The band gaps of crystals of space group Pm

The unnamed code was used to compute the band gaps of 8 crystals of space group Pm with r2SCAN0. The table collects the results. These calculations start from structures that were already relaxed with PBEsol. One column needs no calculation. The mean atomic mass comes straight from the formula.

| crystal | mean atomic mass (u) | band gap (eV) |
|---|---|---|
| ZrSi3Ge2N8 | 31 | 4.900 |
| Si3Ge2PbN8 | 39 | 3.535 |
| Li6AsPO8 | 17 | 7.747 |
| ZrHfTi2O8 | 41 | 5.467 |
| Al2Ga4Sb3P3 | 66 | 1.183 |
| HfSi3Ge2N8 | 37 | 5.043 |
| Si3Ge2SnN8 | 33 | 4.957 |
| Al2Ga4As3P3 | 54 | 2.745 |

Li6AsPO8 has the largest band gap in the table, at 7.747 eV. Al2Ga4Sb3P3 has the smallest, at 1.183 eV. The band gap and the mean atomic mass tend to move in opposite directions. Where the band gap is larger, the mean atomic mass is usually lower. Not every crystal fits. ZrHfTi2O8 has a larger band gap than ZrSi3Ge2N8, 5.467 eV against 4.900 eV. Yet its mean atomic mass is higher, 41 u against 31 u.